**A table of electron affinity, ionisation energy and band gap for films that contain tellurium**

Here, 7 films that contain tellurium are listed with their electron affinity, ionisation energy and band gap. Each value was computed with PBEsol in SIESTA. These calculations start from structures that had already been relaxed with LDA.

```
crystal,crystal structure,film,electron affinity (eV),ionisation energy (eV),band gap (eV)
CdTe(110),zinc blende,4.5 Å,3.023,5.3,2.304
CdPbTe2(11-20),R-3m,4.4 Å,3.798,4.8,1.049
Zn5TeSe4(11-20),R3m,4.0 Å,2.850,5.8,2.932
Ge5Te4S(010),Cm,6.1 Å,4.270,4.7,0.449
GaAuTe2(11-20),P3m1,4.4 Å,3.743,5.2,1.476
Sc2GeTe3Se(010),Imm2,8.6 Å,4.073,4.3,0.194
CdHgTeSe(11-20),P3m1,8.8 Å,4.031,5.4,1.342
```

Among these crystals, the electron affinity is largest for Ge5Te4S(010), with 4.270 eV. It is smallest for Zn5TeSe4(11-20), with 2.850 eV. The band gap and the electron affinity seem to move in opposite directions. There may be exceptions to this. One exception can be seen when Ge5Te4S(010) is compared with Sc2GeTe3Se(010). Ge5Te4S(010) has the larger band gap, 0.449 eV against 0.194 eV. But its electron affinity is larger, 4.270 eV against 4.073 eV.